# Calculated gap between filled and empty levels and defect formation energy of point defects in crystals that contain silicon

For 8 point defects in crystals that contain silicon, the table lists gap between filled and empty levels and defect formation energy. These are calculated values, obtained with PBE in ABINIT.

```
crystal     crystal structure                                                                                defect  gap between filled and empty levels (eV)  defect formation energy (eV)
RuSi                    P2_13                                                   Ru-on-Si antisite, cell of 32 atoms                                     0.000                         4.220
Si3Ge                    R-3m                                                          Ge vacancy, cell of 31 atoms                                     0.000                         3.231
WSi2                   P6_222                                                      H interstitial, cell of 28 atoms                                     0.000                         2.129
SiSn7                   P-43m                                                          Si vacancy, cell of 31 atoms                                     0.000                         1.171
ZrPtSi                   Pnma                                                          Si vacancy, cell of 23 atoms                                     0.000                         2.932
Si4Ge                      Cm                                                     Si interstitial, cell of 31 atoms                                     0.000                         3.686
Si3Ge2SnN8                 Pm                                            Si vacancy (site 1 of 3), cell of 27 atoms                                     0.141                         6.857
SiC                    P6_3mc  Si vacancy (site 2 of 2), +4.5% biaxial strain in the (0001) plane, cell of 31 atoms                                     0.302                         6.464
```

Broadly, the higher the defect formation energy, the larger the gap between filled and empty levels, though the rule is not strict. The trend breaks down for the Si vacancy in Si3Ge2SnN8 and the Si vacancy in SiC. Although the Si vacancy in Si3Ge2SnN8 has the higher defect formation energy of the two (6.857 eV and 6.464 eV), its gap between filled and empty levels is smaller than that of the Si vacancy in SiC (0.141 eV and 0.302 eV). Of all the crystals here, the Si vacancy in Si3Ge2SnN8 has the highest defect formation energy (6.857 eV) and the Si vacancy in SiSn7 the lowest (1.171 eV). The defect energies are for neutral defects, with atoms exchanged with the pure elements.